Calculated with LDA in SIESTA, the effective hole mass, band gap and effective electron mass of 14 crystals of space group Cm are collected in the table below. The crystal structures had been relaxed with r2SCAN before these calculations. No calculation is involved in the mean atomic mass, which is taken from the formula.

```json
[
  {"crystal": "Ga3AlN4", "hole mass (mₑ)": 0.523, "band gap (eV)": 2.496, "mean atomic mass (u)": 36.5, "electron mass (mₑ)": 0.210},
  {"crystal": "Al2B3P2N3", "hole mass (mₑ)": 0.449, "band gap (eV)": 0.773, "mean atomic mass (u)": 19.0, "electron mass (mₑ)": 0.427},
  {"crystal": "Sc2Al3BN6", "hole mass (mₑ)": 3.625, "band gap (eV)": 2.759, "mean atomic mass (u)": 22.1, "electron mass (mₑ)": 1.326},
  {"crystal": "NaGaHg2Se3S", "hole mass (mₑ)": 0.193, "band gap (eV)": 0.414, "mean atomic mass (u)": 95.4, "electron mass (mₑ)": 0.069},
  {"crystal": "Y2GaIn3N6", "hole mass (mₑ)": 1.482, "band gap (eV)": 0.937, "mean atomic mass (u)": 56.3, "electron mass (mₑ)": 0.236},
  {"crystal": "Cd6SeS5", "hole mass (mₑ)": 0.275, "band gap (eV)": 0.848, "mean atomic mass (u)": 76.1, "electron mass (mₑ)": 0.096},
  {"crystal": "Cd6Te5Se", "hole mass (mₑ)": 0.125, "band gap (eV)": 0.373, "mean atomic mass (u)": 116.0, "electron mass (mₑ)": 0.041},
  {"crystal": "Ge8Te5Se3", "hole mass (mₑ)": 0.300, "band gap (eV)": 0.309, "mean atomic mass (u)": 91.0, "electron mass (mₑ)": 0.307},
  {"crystal": "Y2In3BN6", "hole mass (mₑ)": 1.163, "band gap (eV)": 0.635, "mean atomic mass (u)": 51.4, "electron mass (mₑ)": 0.228},
  {"crystal": "Al2Ga2SiO8", "hole mass (mₑ)": 3.506, "band gap (eV)": 3.336, "mean atomic mass (u)": 26.9, "electron mass (mₑ)": 0.371},
  {"crystal": "Si3Ge11", "hole mass (mₑ)": 0.066, "band gap (eV)": 0.355, "mean atomic mass (u)": 63.1, "electron mass (mₑ)": 0.129},
  {"crystal": "Sc2AlInO6", "hole mass (mₑ)": 2.916, "band gap (eV)": 3.366, "mean atomic mass (u)": 32.8, "electron mass (mₑ)": 0.484},
  {"crystal": "AlGa6InN8", "hole mass (mₑ)": 0.520, "band gap (eV)": 1.696, "mean atomic mass (u)": 42.0, "electron mass (mₑ)": 0.173},
  {"crystal": "MgZnCd4Te6", "hole mass (mₑ)": 0.171, "band gap (eV)": 0.777, "mean atomic mass (u)": 108.7, "electron mass (mₑ)": 0.067}
]
```

The table shows a tendency for a larger band gap to go along with a larger effective hole mass. Not every pair follows this. For Cd6SeS5, the band gap is larger than for Y2In3BN6 (0.848 eV against 0.635 eV), but the effective hole mass is smaller (0.275 mₑ against 1.163 mₑ). Another such case involves MgZnCd4Te6 and Ge8Te5Se3. Although the band gap of MgZnCd4Te6 (0.777 eV) is larger than that of Ge8Te5Se3 (0.309 eV), the effective hole mass of MgZnCd4Te6 is smaller, at 0.171 mₑ compared with 0.300 mₑ. Averaged over the 6 crystals that contain aluminium, the band gap is 2.404 eV. For the rest it is 0.581 eV.